The table below lists the lattice parameter a, formation energy and density of 6 crystals of space group P6/mmm that contain gold, as calculated with r2SCAN in the unnamed code.

| crystal | a (Å) | formation energy (eV/atom) | density (g/cm³) |
|---|---|---|---|
| ThAu2 | 4.7613 | -0.78 | 15.2 |
| SrGa2Au3 | 5.9568 | -0.49 | 11.0 |
| BaAu5 | 5.8297 | -0.49 | 14.0 |
| RbSrAu10 | 5.7240 | -0.34 | 13.7 |
| Ni3AuSn2 | 5.2329 | -0.08 | 10.2 |
| In2Ni3Au | 5.1358 | -0.04 | 10.0 |

The highest formation energy in the table belongs to In2Ni3Au (-0.04 eV/atom), the lowest to ThAu2 (-0.78 eV/atom). The formation energy and the density tend to move in opposite directions: where the formation energy is higher, the density is mostly lower. The tendency does not hold in every case. Compare RbSrAu10 and SrGa2Au3: the former has the higher formation energy (-0.34 eV/atom against -0.49 eV/atom), but its density is higher (13.7 g/cm³ against 11.0 g/cm³).